### Minimum direct gap and electron affinity of sheets that contain selenium

I used VASP 6.6.1 with rVV10 to calculate the minimum direct gap and electron affinity of 9 sheets that contain selenium, and the table lists the results. I took the structures from an earlier relaxation with PBE+D3(BJ).

| crystal | form | minimum direct gap (eV) | electron affinity (eV) |
|---|---|---|---|
| Hf2SeS3 | single layer | 0.899 | 5.213 |
| Hf3SeS5 | single layer | 1.119 | 5.177 |
| GaInSe2 | 2 layers | 1.129 | 4.617 |
| HfSe2 | 4 layers | 1.345 | 5.179 |
| GeSnSe4 | single layer | 0.301 | 5.647 |
| GaInSeS | single layer | 1.224 | 4.709 |
| ZnCd3Se4 | 5 layers | 0.779 | 5.043 |
| Sn3Se2S4 | 2 layers | 0.798 | 5.381 |
| MoSe2 | single layer | 1.570 | 3.841 |

As a tendency, the minimum direct gap and the electron affinity run in opposite directions: the crystals whose minimum direct gap is larger mostly have an electron affinity that is smaller. Hf2SeS3 does not fit this tendency: its minimum direct gap is larger than that of ZnCd3Se4 (0.899 eV against 0.779 eV), yet its electron affinity is larger (5.213 eV against 5.043 eV). Among these crystals, the minimum direct gap reaches its maximum of 1.570 eV for MoSe2 and its minimum of 0.301 eV for GeSnSe4.